Calculations with WC in FLEUR MaX-R8.1 gave the density of states near the Fermi level and net spin moment per atom listed here for 9 films with (110) faces that contain platinum. Before these calculations, the crystal structures were relaxed with PBEsol.

| crystal | crystal structure | film | DOS within 0.2 eV of the Fermi level (states/eV per atom) | net moment per atom (μB) |
|---|---|---|---|---|
| VPtSi(110) | – | 8 Å, Si at the surface | 0.85 | 0.26 |
| Ni2Pt(110) | – | 7 Å, Pt at the surface | 1.77 | 0.52 |
| Co3Pt2Si(110) | – | 11 Å, Si at the surface | 1.22 | 0.79 |
| FeNiPt2(110) | – | 8 Å, Ni at the surface | 0.86 | 1.12 |
| Co3PdPt2(110) | – | 11 Å, Pd at the surface | 1.28 | 1.14 |
| CoPt(110) | – | 11 Å, Pt at the surface | 1.26 | 1.15 |
| FeCoPt2(110) | – | 8 Å, Co at the surface | 1.08 | 1.42 |
| FePt(110) | P4/mmm | 5.7 Å | 1.02 | 1.72 |
| Fe2NiPt(110) | Pmmm | 4.2 Å | 1.15 | 1.78 |

The net spin moment per atom and the density of states near the Fermi level did not appear to be related in any clear way here. FeNiPt2(110) and Co3PdPt2(110) had nearly the same net spin moment per atom, 1.12 μB and 1.14 μB, but clearly different density of states near the Fermi level: 0.86 states/eV per atom against 1.28 states/eV per atom.